## Table: density of states near the Fermi level and mean nearest-neighbour distance for single layers

The table below gives the density of states near the Fermi level and mean nearest-neighbour distance of 10 single layers, all calculated with r2SCAN in VASP 6.6.1.

```
crystal       DOS within 0.2 eV of the Fermi level (states/eV per atom)  mean nearest-neighbour distance (Å)
Nb2PdSe6                                                            0.2                                 2.53
ZrCl                                                                0.2                                 2.64
Ti2Se3S                                                             0.2                                 2.46
ZrReS4                                                              0.2                                 2.43
Ga3Au3Te2Se4                                                        0.2                                 2.47
ScGaGeTe4                                                           0.4                                 2.84
PtTe                                                                0.5                                 2.60
TiCl2                                                               0.7                                 2.47
NiBi2Te4                                                            0.8                                 2.90
RuO2                                                                1.0                                 1.99
```

The mean nearest-neighbour distance is largest for NiBi2Te4 (2.90 Å) and smallest for RuO2 (1.99 Å). Sorting by density of states near the Fermi level does not sort the mean nearest-neighbour distance in any recognizable way.